## Calculated formation energy and mean nearest-neighbour distance of crystals of three elements

Using SevenNet with SevenNet-0, we obtained the formation energy and mean nearest-neighbour distance of 14 crystals of three elements, listed below. The mean atomic mass is set by the formula, not by the calculations.

```
crystal            formation energy (eV/atom)  mean nearest-neighbour distance (Å)  mean atomic mass (u)
Ge2Bi2Te5 (Cm)                         -0.154                                2.915                 133.5
ZrHf3Se8 (P-42m)                       -1.153                                2.707                 104.9
MgNiTe4 (P2_1/c)                       -0.359                                2.685                  98.9
CrFeRh2 (I4/mmm)                       -0.082                                2.528                  78.4
Cu2ICl (P3m1)                          -0.326                                2.411                  72.4
In4AsN3 (Pmm2)                          0.114                                2.262                  72.0
LaScSi (I4/mmm)                        -0.644                                3.004                  70.7
Rb2HfCl6 (Fm-3m)                       -2.078                                2.731                  62.5
CsKF2 (R-3m)                           -2.650                                2.840                  52.5
Cr2CdS4 (spinel)                       -0.727                                2.441                  49.2
AgAsO3 (C2/c)                          -0.862                                1.832                  46.2
VMoB2 (I4_1md)                         -0.708                                2.056                  42.1
GaAlN2 (R3m)                           -0.982                                1.922                  31.2
LiAlO2 (P4_12_12)                      -2.767                                1.823                  16.5
```

As a general tendency, the mean nearest-neighbour distance is larger in crystals whose mean atomic mass is higher. The trend does not hold for ZrHf3Se8 and LaScSi. Although ZrHf3Se8 has the higher mean atomic mass (104.9 u versus 70.7 u), its mean nearest-neighbour distance of 2.707 Å is smaller than the 3.004 Å of LaScSi.